In this round I calculated density, maximum zone-centre phonon frequency without LO shift, shear modulus and minimum optical phonon frequency for 15 crystals that contain scandium using UPET with PET-OMAD-S, and I list the values here.

| crystal | density (g/cm³) | max. phonon at Γ, no LO shift (cm⁻¹) | shear modulus (GPa) | min. optical phonon at Γ (cm⁻¹) |
|---|---|---|---|---|
| ScHfRu2 (P4/mmm) | 10.94 | 285.6 | 73.6 | 108.6 |
| ScBN2 (P4/mmm) | 3.81 | 745.0 | 166.5 | −720.3 |
| ScInNi2 (Heusler) | 7.78 | 246.0 | 50.6 | 118.2 |
| Sc3InB (Pm-3m) | 4.34 | 435.6 | 47.1 | 108.3 |
| LaScP (I4/mmm) | 5.28 | 325.4 | 40.4 | 108.7 |
| Sc7GaN8 (P-6m2) | 4.00 | 675.0 | 74.5 | 100.1 |
| YSc2In2N5 (R3m) | 6.45 | 616.7 | 101.4 | 82.3 |
| YSc2GaN4 (I4/mmm) | 5.42 | 522.5 | 119.2 | −144.8 |
| Sc5Ga2N7 (C2/m) | 5.14 | 666.9 | 130.8 | 112.3 |
| Sc2AlC2 (I4/mmm) | 3.46 | 719.3 | 98.0 | 186.5 |
| Sc4InN5 (C2/m) | 5.30 | 595.5 | 130.3 | 129.9 |
| YSc3P4 (R-3m) | 3.79 | 353.3 | 62.3 | 111.5 |
| Sc4AlGaN6 (C2) | 4.79 | 671.4 | 133.3 | 148.4 |
| Sc2SnTe4 (I-4m2) | 5.71 | 218.7 | 27.4 | 26.1 |
| Sc2TeS2 (Immm) | 3.88 | 323.6 | 32.2 | 48.1 |

Of the crystals in the table, ScBN2 has the highest maximum zone-centre phonon frequency without LO shift (745.0 cm⁻¹) and Sc2SnTe4 the lowest maximum zone-centre phonon frequency without LO shift (218.7 cm⁻¹). Broadly, a crystal with a higher maximum zone-centre phonon frequency without LO shift also has a higher shear modulus in these results. The trend does not hold for Sc7GaN8 and Sc4InN5. Although the maximum zone-centre phonon frequency without LO shift of Sc7GaN8 is higher (675.0 cm⁻¹ compared with 595.5 cm⁻¹), its shear modulus of 74.5 GPa is lower than the 130.3 GPa of Sc4InN5. I compared Sc7GaN8 and Sc4AlGaN6, whose maximum zone-centre phonon frequency without LO shift is almost the same at 675.0 cm⁻¹ and 671.4 cm⁻¹. Their shear modulus, however, is clearly different, 74.5 GPa for the first and 133.3 GPa for the second. Among the crystals that contain nitrogen, 7 in all, the maximum zone-centre phonon frequency without LO shift averages 641.9 cm⁻¹, against 363.4 cm⁻¹ for the others. A note on the phonon table: I give imaginary frequencies as negative values. Wherever one appears, the structure is not stable in the form shown.